Table of density, mean nearest-neighbour distance and density of states near the Fermi level for crystals that contain antimony

Calculated density, mean nearest-neighbour distance and density of states near the Fermi level of 10 crystals that contain antimony (PBE, Quantum ESPRESSO).

```
crystal                density (g/cm³)  mean nearest-neighbour distance (Å)  DOS within 0.2 eV of the Fermi level (states/eV per atom)
HfZnSb (half-Heusler)            8.212                                 2.88                                                      1.293
GaFe2Sb (P2_1)                   8.591                                 2.50                                                      0.970
PdSb (zinc blende)               6.940                                 2.61                                                      0.763
Mg2Sb (antifluorite)             3.392                                 3.00                                                      0.679
Ni2BiSb (P-6m2)                  9.888                                 2.61                                                      0.628
MnCu3Sb2 (P4mm)                  7.913                                 2.65                                                      0.402
Mn2NiCuSb2 (R3m)                 7.277                                 2.57                                                      0.331
MnPdSb (half-Heusler)            7.808                                 2.69                                                      0.311
AlIn3Sb3N (Pmm2)                 5.416                                 2.59                                                      0.207
SrZrNi2Sb2 (R3m)                 6.628                                 2.63                                                      0.203
```

The density does not follow the mean nearest-neighbour distance in any clear way here. The largest mean nearest-neighbour distance belongs to Mg2Sb, at 3.00 Å. The smallest mean nearest-neighbour distance belongs to GaFe2Sb, at 2.50 Å.